Calculated volume per atom, electronic permittivity and minimum direct gap: crystals of space group Imm2

For 6 crystals of space group Imm2, we calculated the volume per atom, electronic permittivity and minimum direct gap with PBEsol, using VASP 6.6.1. The results are collected in the table.

| crystal | volume per atom (Å³) | electronic relative permittivity | minimum direct gap (eV) |
|---|---|---|---|
| Al2InP3 | 21.93 | 9.1 | 1.55 |
| Ga2Se2S | 23.46 | 7.5 | 1.31 |
| HfTiPb2O6 | 13.11 | 6.9 | 2.71 |
| BaSrTi2O6 | 12.34 | 6.2 | 1.96 |
| LaLuAl2O6 | 10.41 | 4.5 | 4.36 |
| YScAl2O6 | 9.79 | 4.4 | 3.83 |

As a tendency, a crystal with a higher electronic permittivity also has a larger volume per atom. Al2InP3 and Ga2Se2S go against this tendency. The electronic permittivity is 9.1 for Al2InP3 and 7.5 for Ga2Se2S, so it is higher for Al2InP3, but the volume per atom of Al2InP3 is smaller: 21.93 Å³ compared with 23.46 Å³. The volume per atom ranges from 9.79 Å³ for YScAl2O6 to 23.46 Å³ for Ga2Se2S.